## Mean nearest-neighbour distance, maximum zone-centre phonon frequency without LO shift and density of crystals that contain silver

We ran r2SCAN+D3(BJ) calculations in the unnamed code on 14 crystals that contain silver, and what you see in the table are the resulting mean nearest-neighbour distance, maximum zone-centre phonon frequency without LO shift and density.

| crystal | mean nearest-neighbour distance (Å) | max. phonon at Γ, no LO shift (cm⁻¹) | density (g/cm³) |
|---|---|---|---|
| AgCNO (Cmcm) | 1.4331 | 2182 | 4.242 |
| Ag2C2SN2O (Pm) | 1.4771 | 2215 | 3.985 |
| AgNO2 (Imm2) | 1.5026 | 1322 | 4.902 |
| AlAgO2 (P6_3/mmc) | 1.9585 | 817 | 6.367 |
| AlAgO2 (P3m1) | 1.9678 | 690 | 6.560 |
| TaAgO3 (cubic perovskite) | 2.1376 | 565 | 9.088 |
| ZnAg2SiS4 (Pmn2_1) | 2.2434 | 536 | 4.454 |
| AlAgSeS (R3m) | 2.3094 | 556 | 4.426 |
| AgGaS2 (I-42d) | 2.3423 | 368 | 4.741 |
| Ag5PS4I2 (Amm2) | 2.3792 | 512 | 5.584 |
| AlAgS2 (P3m1) | 2.3987 | 454 | 4.585 |
| AlAgSe2 (P3m1) | 2.5346 | 369 | 5.790 |
| BaNaAgSnSe4 (C2) | 2.7007 | 239 | 5.116 |
| Ca3Ag3Bi2P (P-6) | 2.8429 | 245 | 7.000 |

If you sort by maximum zone-centre phonon frequency without LO shift, the mean nearest-neighbour distance mostly goes down, so a higher maximum zone-centre phonon frequency without LO shift tends to come with a smaller mean nearest-neighbour distance. Not every crystal fits, though. AlAgS2 has a maximum zone-centre phonon frequency without LO shift of 454 cm⁻¹ against 368 cm⁻¹ for AgGaS2, but its mean nearest-neighbour distance, at 2.3987 Å, is larger than the 2.3423 Å of AgGaS2. So a word of caution: whether every crystal here can be made is not something these calculations show, and a few are known only on paper.